This exercise uses 6 crystals of space group R3c. Their degree of spin polarisation near the Fermi level, mean nearest-neighbour distance and lattice parameter c come from calculations with PBE in VASP. Unlike the other values, the mean atomic mass follows directly from the formula.

| crystal | degree of spin polarisation (%) | mean nearest-neighbour distance (Å) | mean atomic mass (u) | c (Å) |
|---|---|---|---|---|
| VCrO3 | 100.00 | 1.9881 | 30.2 | 13.508 |
| NiBiO3 | 3.39 | 2.0482 | 63.1 | 13.407 |
| VInO3 | 97.92 | 2.0322 | 42.8 | 13.966 |
| MnRuO3 | 96.06 | 1.9678 | 40.8 | 14.299 |
| TiIrO3 | 68.21 | 1.9969 | 57.6 | 15.175 |
| BiFeO3 | 56.83 | 2.0257 | 62.6 | 14.013 |

Crystals with a higher degree of spin polarisation near the Fermi level mostly have a lower mean atomic mass. VInO3 has a higher degree of spin polarisation near the Fermi level than MnRuO3 (97.92 % against 96.06 %). Yet its mean atomic mass is higher: 42.8 u against 40.8 u.